## Calculated electronic permittivity and bulk modulus of crystals that contain selenium

The table lists the electronic permittivity and bulk modulus of 11 crystals that contain selenium, all calculated with PBE in VASP.

```
crystal             electronic relative permittivity  bulk modulus (GPa)
Rb8SeS3 (Pm-3m)                                3.224               15.19
Li8SeS3 (Pm-3m)                                4.005               38.86
KNaLi2Se2 (P4mm)                               4.301               23.84
MgSe (zinc blende)                             4.645               45.39
SrSe (rock salt)                               5.185               41.37
Na3SbSe2S2 (Fmm2)                              5.226               17.97
MgZnSeS (R3m)                                  5.389               56.03
Ca3Se2S (P-6m2)                                5.411               49.52
Zn3CdSeS3 (Cm)                                 6.245               61.23
MgZn2Se3 (P3m1)                                6.362               51.83
Zn2SeS (P-4m2)                                 6.599               63.60
```

The bulk modulus ranges from 15.19 GPa for Rb8SeS3 to 63.60 GPa for Zn2SeS. As a rule, though not without exceptions, a higher electronic permittivity goes with a higher bulk modulus in this table. Na3SbSe2S2 and Li8SeS3 go against the tendency. With 5.226 against 4.005, the electronic permittivity of Na3SbSe2S2 is higher, while its bulk modulus, 17.97 GPa, is lower than that of Li8SeS3, 38.86 GPa. A mean bulk modulus of 58.17 GPa holds for the 4 crystals that contain zinc, against 33.16 GPa for the rest.